# Comparison of crystals that contain germanium by transverse speed of sound and formation energy

The table below lists the transverse speed of sound and formation energy of 8 crystals that contain germanium. All values were calculated with PBEsol in the unnamed code.

\begin{tabular}{lrr}
\hline
crystal & transverse speed of sound (km/s) & formation energy (eV/atom) \\
\hline
Ru8SiGe7 (R3) & 3.02 & -0.362 \\
W2MoSi4Ge2 (Fmm2) & 4.35 & -0.346 \\
Mg2TiGeO6 (C2/m) & 4.09 & -2.515 \\
Ti4Pt4Si3Ge (P-43m) & 2.77 & -0.964 \\
TaIrGe (half-Heusler) & 2.42 & -0.594 \\
MoSiGe (I4mm) & 4.66 & -0.400 \\
WSiGe (P3\_212) & 3.41 & -0.133 \\
WSiGe (F222) & 3.03 & -0.080 \\
\hline
\end{tabular}

At -0.080 eV/atom, WSiGe (F222) tops the table in formation energy, while Mg2TiGeO6 sits at the bottom with -2.515 eV/atom. The transverse speed of sound does not appear to depend in any clear way on the formation energy for these crystals. For the 3 entries that contain tungsten, the formation energy averages -0.186 eV/atom. For all other entries the average is -0.967 eV/atom.